## Results for crystals of space group I-4: effective hole mass and minimum direct gap

The table below lists the effective hole mass and minimum direct gap of 14 crystals of space group I-4, all of which I calculated with PBEsol in GPAW. For the geometry of each crystal I used structures relaxed earlier with r2SCAN.

<table>
<tr><th>crystal</th><th>hole mass (mₑ)</th><th>minimum direct gap (eV)</th></tr>
<tr><td>BeAg2SnS4</td><td>0.465</td><td>0.9</td></tr>
<tr><td>Cd2SiSnP4</td><td>0.257</td><td>1.1</td></tr>
<tr><td>HfSnS4</td><td>1.167</td><td>1.5</td></tr>
<tr><td>Ga2CuAuS4</td><td>0.224</td><td>0.3</td></tr>
<tr><td>ZrSnS4</td><td>1.240</td><td>1.4</td></tr>
<tr><td>LiPbBO4</td><td>2.640</td><td>1.8</td></tr>
<tr><td>TiSnS4</td><td>0.894</td><td>1.1</td></tr>
<tr><td>Be2GeSnAs4</td><td>0.152</td><td>0.9</td></tr>
<tr><td>MgCdSn2P4</td><td>0.189</td><td>0.8</td></tr>
<tr><td>YGa2InN4</td><td>1.262</td><td>1.6</td></tr>
<tr><td>ZnGaInTe4</td><td>0.202</td><td>0.9</td></tr>
<tr><td>YAlGa2N4</td><td>1.690</td><td>2.5</td></tr>
<tr><td>ZnGa2S4</td><td>0.454</td><td>2.3</td></tr>
<tr><td>Li2BeSnS4</td><td>0.612</td><td>2.5</td></tr>
</table>

Of all the crystals in the table, LiPbBO4 has the largest effective hole mass (2.640 mₑ) and Be2GeSnAs4 the smallest (0.152 mₑ). Crystals with a larger effective hole mass mostly have a larger minimum direct gap as well, though this is a tendency and not a strict rule. An example that breaks the pattern is ZrSnS4 compared with ZnGa2S4. Its effective hole mass (1.240 mₑ) is larger than that of ZnGa2S4 (0.454 mₑ), and still its minimum direct gap (1.4 eV) is smaller than the 2.3 eV of ZnGa2S4. A further exception in my data is YGa2InN4 compared with Li2BeSnS4. Although the effective hole mass of YGa2InN4 is larger (1.262 mₑ, against 0.612 mₑ for Li2BeSnS4), its minimum direct gap is smaller, at 1.6 eV compared with 2.5 eV. I also looked at the series TiSnS4 0.894 mₑ, ZrSnS4 1.240 mₑ, HfSnS4 1.167 mₑ. Here a single element is replaced by the next one down its group, but the effective hole mass goes up at some steps and down at others.